Surface energy, electron affinity and minimum direct gap for a set of films with (010) faces

The following table contains calculated values of the surface energy, electron affinity and minimum direct gap for 8 films with (010) faces. The calculations were carried out in SIESTA with PBEsol.

| crystal | crystal structure | film | surface energy (J/m²) | electron affinity (eV) | minimum direct gap (eV) |
|---|---|---|---|---|---|
| Ge2TeS(010) | Cm | 6.0 Å | 0.469 | 4.204 | 0.685 |
| Ga3As2P(010) | Imm2 | 17.8 Å | 0.718 | 4.042 | 1.298 |
| Ge3SnTe4(010) | Cm | 10.6 Å | 0.423 | 4.168 | 0.591 |
| Mg2SiO4(010) | Pbam | 13.2 Å | 2.052 | 2.001 | 3.745 |
| ZrHfS4(010) | P2_1/c | 12.5 Å | 0.578 | 5.363 | 0.871 |
| Sc3AlN4(010) | P2_1/m | 7.7 Å | 3.054 | 2.712 | 0.443 |
| Mg3Se2S(010) | Cmc2_1 | 7.2 Å | 0.531 | 3.364 | 2.954 |
| GaAgSeS(010) | Cc | 12.3 Å | 0.405 | 4.282 | 1.496 |

The smallest electron affinity is obtained for Mg2SiO4(010), with 2.001 eV, and the largest for ZrHfS4(010), with 5.363 eV. Crystals with a larger electron affinity mostly have a lower surface energy. An exception is found in ZrHfS4(010) and Ge3SnTe4(010): ZrHfS4(010) has the larger electron affinity of the two (5.363 eV against 4.168 eV), yet its surface energy is higher than that of Ge3SnTe4(010) (0.578 J/m² against 0.423 J/m²). Averaged over the 4 crystals that contain sulfur, the electron affinity is 4.303 eV, and averaged over the others, 3.231 eV.